# Calculated maximum shift of a host atom, defect formation energy and outward shift of the neighbours of point defects in crystals that contain hafnium

For 9 point defects in crystals that contain hafnium, the table shows the maximum shift of a host atom, defect formation energy and outward shift of the neighbours. These were obtained from MACE-MPA-0 calculations in MACE.

| crystal | crystal structure | defect | max. shift of a host atom (Å) | defect formation energy (eV) | mean outward shift of neighbours (Å) |
|---|---|---|---|---|---|
| HfN | NiAs type | N vacancy, −3% biaxial strain in the (0001) plane, cell of 35 atoms | 0.03 | -0.1 | 0.0 |
| ZrHfTiN3 | P3m1 | Zr-on-Ti antisite, cell of 24 atoms | 0.08 | 0.2 | 0.1 |
| HfSiS | P4/nmm | Si vacancy, −1% biaxial strain in the (001) plane, cell of 23 atoms | 0.09 | 1.7 | 0.0 |
| Sr2HfRuO6 | I4/m | O vacancy (6-fold site), cell of 29 atoms | 0.14 | 4.6 | 0.0 |
| Zr2HfTiSi8 | Cm | Zr vacancy (site 2 of 2), cell of 35 atoms | 0.22 | 3.8 | -0.1 |
| HfTiO4 | P2_12_12 | O vacancy (next to 1 Hf and 2 Ti), cell of 23 atoms | 0.26 | 5.4 | 0.2 |
| Zr2HfSnS8 | C2/m | S vacancy (next to 1 Hf, 1 Sn and 1 Zr), cell of 23 atoms | 0.41 | 1.2 | 0.2 |
| HfSiC2 | P3m1 | Si vacancy (site 1 of 3), cell of 35 atoms | 0.62 | 5.1 | 0.6 |
| Li2HfF6 | P-31m | Hf-on-Li antisite, cell of 27 atoms | 0.67 | 6.0 | 0.0 |

Crystals with a higher defect formation energy mostly have a larger maximum shift of a host atom as well. There are exceptions. The O vacancy in Sr2HfRuO6 and the S vacancy in Zr2HfSnS8 go against this tendency. The defect formation energy of the O vacancy in Sr2HfRuO6 is higher, 4.6 eV against 1.2 eV. Yet its maximum shift of a host atom is smaller, 0.14 Å against 0.41 Å.